For 8 crystals of space group P6_3/mmc, the table gives the volume per atom and band gap as obtained from r2SCAN calculations carried out with the unnamed plane-wave code.

\begin{tabular}{lrr}
\hline
crystal & volume per atom (Å³) & band gap (eV) \\
\hline
Sr3Y & 48.3 & 0.00 \\
KBr & 44.8 & 4.76 \\
CaSe & 31.9 & 2.89 \\
KF & 23.0 & 5.96 \\
Cr & 11.8 & 0.00 \\
KCl & 38.6 & 5.35 \\
Ga & 17.9 & 0.00 \\
Sc & 27.0 & 0.00 \\
\hline
\end{tabular}

Only one element differs between the members of the series KF 5.96 eV, KCl 5.35 eV, KBr 4.76 eV, moving down a group, and the band gap decreases throughout. The volume per atom does not follow the band gap in any recognisable way here. The mean band gap is 5.36 eV for the 3 crystals that contain potassium and 0.58 eV for all other crystals in the table.